Calculated surface energy and band gap of films with (001) faces that contain indium

The table lists the surface energy and band gap of 9 films with (001) faces that contain indium, calculated with r2SCAN in GPAW.

\begin{tabular}{lrrrr}
\hline
crystal & crystal structure & film & surface energy (J/m²) & band gap (eV) \\
\hline
TaInO4(001) & P2/c & 10.3 Å & 1.5 & 3.29 \\
In3Ru(001) & P4\_2/mnm & 10.9 Å & 1.4 & 0.00 \\
InN(001) & rock salt & 11.6 Å & 1.0 & 0.00 \\
In2O3(001) & C2/m & 19.8 Å & 1.0 & 1.36 \\
In2Ni3Bi2(001) & C2/m & 10.2 Å & 0.8 & 0.00 \\
InAs(001) & Pa-3 & 11.1 Å & 0.5 & 0.61 \\
In(001) & I-43d & 7.3 Å & 0.4 & 0.00 \\
InI(001) & Cmcm & 7.0 Å & 0.2 & 2.19 \\
InCl(001) & Cmcm & 13.4 Å & 0.1 & 1.96 \\
\hline
\end{tabular}

In this table, the surface energy and the band gap show no clear relation to each other.